# Crystals that contain magnesium and their calculated minimum optical phonon frequency and band gap

Here are 14 crystals that contain magnesium with their minimum optical phonon frequency and band gap. Every value comes from an LDA calculation in VASP.

```
crystal,structure,min. optical phonon at Γ (cm⁻¹),band gap (eV)
MgTiB4,P6/mmm,236,0.000
CaMgFeH6,F-43m,189,1.472
Mg3ZnO4,P4/mmm,152,2.796
Mg2SeS,R-3m,141,1.876
MgZrTlIr,F-43m,122,0.688
Mg6ZnCdO8,Cmmm,121,1.956
MgW,Cmmm,115,0.000
Mg2CdCu,Heusler,85,0.000
Mg3Sn,P6_3/mmc,82,0.000
YMg2,P6_3/mmc,64,0.000
Mg2TeS,P3m1,60,1.421
Mg3ZnS4,P3m1,53,2.649
Na2MgHg,P6_3/mmc,33,0.000
MgSnO3,P4mm,-139,1.378
```

Plot minimum optical phonon frequency against band gap for this set and you get a scatter without an obvious trend. For the 3 crystals that contain zinc, the mean band gap comes to 2.467 eV. The others average 0.621 eV. When a phonon frequency in the table is negative, read it as imaginary. The structure with that frequency is not stable in this form.